**Table of mean nearest-neighbour distance, maximum zone-centre phonon frequency without LO shift and minimum optical phonon frequency for crystals of two elements**

For 17 crystals of two elements, the mean nearest-neighbour distance, maximum zone-centre phonon frequency without LO shift and minimum optical phonon frequency below were calculated with PET-MAD-S 1.6 in UPET.

| crystal | structure | mean nearest-neighbour distance (Å) | max. phonon at Γ, no LO shift (cm⁻¹) | min. optical phonon at Γ (cm⁻¹) |
|---|---|---|---|---|
| Hf2Rh | I4/mcm | 2.773 | 222 | 67 |
| Ge9C | Cm | 2.275 | 602 | 75 |
| ZrV9 | P-6m2 | 2.689 | 310 | -124 |
| NbRu2 | cubic Laves | 2.681 | 312 | -100 |
| Ge3As4 | P6_3/m | 2.467 | 271 | -74 |
| Ga2Pd | I4/mcm | 2.610 | 254 | 75 |
| Cs2S3 | Cmc2_1 | 2.630 | 452 | 32 |
| Ga5Hg | P-6m2 | 2.925 | 150 | -28 |
| Ga3W | I4/mmm | 2.682 | 213 | 115 |
| VSi2 | Fddd | 2.453 | 491 | 197 |
| Ga4Br7 | R-3m | 2.568 | 284 | -32 |
| RuB2 | Pmmn | 1.938 | 802 | 133 |
| Ta2Mo | Fmmm | 2.750 | 176 | 80 |
| La5Sn3 | P6_3/mcm | 3.294 | 131 | 16 |
| Ta3Al5 | Pmmm | 2.741 | 364 | 106 |
| Si7Ge | Pm | 2.360 | 501 | 96 |
| ZnGa | P4/mmm | 2.540 | 123 | 67 |

Where the mean nearest-neighbour distance is larger, the maximum zone-centre phonon frequency without LO shift is mostly lower. One exception: Ta3Al5 has a larger mean nearest-neighbour distance than ZnGa (2.741 Å against 2.540 Å), while its maximum zone-centre phonon frequency without LO shift is higher (364 cm⁻¹ against 123 cm⁻¹). The table reports imaginary phonon frequencies as negative numbers, which mark the structure as unstable in this form.